# Data set of point defects in crystals that contain molybdenum: outward shift of the neighbours and gap between filled and empty levels

The table below gives outward shift of the neighbours and gap between filled and empty levels for 14 point defects in crystals that contain molybdenum, calculated with PBE+D3(BJ) using GPAW 26.7.0.

| crystal | crystal structure | defect | mean outward shift of neighbours (Å) | gap between filled and empty levels (eV) |
|---|---|---|---|---|
| WMoSeS3 | P3m1 | S vacancy (site 6 of 6), cell of 35 atoms | −0.03 | 0.404 |
| W2Mo2Se5S3 | P3m1 | S vacancy (site 3 of 3), cell of 35 atoms | 0.01 | 0.026 |
| WMoP2Cl2 | P3m1 | Cl vacancy (next to 3 W), +2.25% biaxial strain in the (0001) plane, cell of 23 atoms | −0.05 | 0.000 |
| W3MoSe4S4 | Pm | Se-on-W antisite (site 1 of 3), cell of 24 atoms | 0.07 | 0.024 |
| WMoTeS3 | P3m1 | Te vacancy, cell of 23 atoms | −0.07 | 0.086 |
| Mo2Se3S | P-3m1 | S vacancy, cell of 35 atoms | 0.02 | 0.000 |
| WMoSe2S2 | P-6m2 | Mo-on-W antisite, cell of 24 atoms | 0.00 | 0.591 |
| WMo3S8 | Pmm2 | S-on-Mo antisite (site 3 of 3), cell of 24 atoms | 0.02 | 0.035 |
| Li2Mo6P3Cl3 | Pm | Mo vacancy (site 2 of 6), cell of 27 atoms | −0.10 | 0.000 |
| Mo4SeS7 | Pm | Mo vacancy (site 1 of 4), cell of 23 atoms | −0.02 | 0.018 |
| Mo4TeSeS6 | Cm | Mo vacancy (site 4 of 4), cell of 23 atoms | −0.05 | 0.000 |
| Mo2TeSe3 | Pmn2_1 | Se-on-Mo antisite (next to 6 Se), cell of 24 atoms | 0.20 | 0.000 |
| WMoTeSe3 | P3m1 | W vacancy, cell of 23 atoms | −0.01 | 0.000 |
| W3MoSe2S6 | P3m1 | Mo-on-W antisite (site 1 of 3), cell of 36 atoms | 0.00 | 0.696 |

The Se-on-Mo antisite in Mo2TeSe3 has the largest outward shift of the neighbours in the table, at 0.20 Å. The smallest outward shift of the neighbours belongs to the Mo vacancy in Li2Mo6P3Cl3, at −0.10 Å. Sorting by gap between filled and empty levels does not put the crystals in any recognisable order of outward shift of the neighbours. Of the crystals in the table, 10 contain selenium. Their outward shift of the neighbours averages 0.02 Å, while the other crystals average −0.05 Å.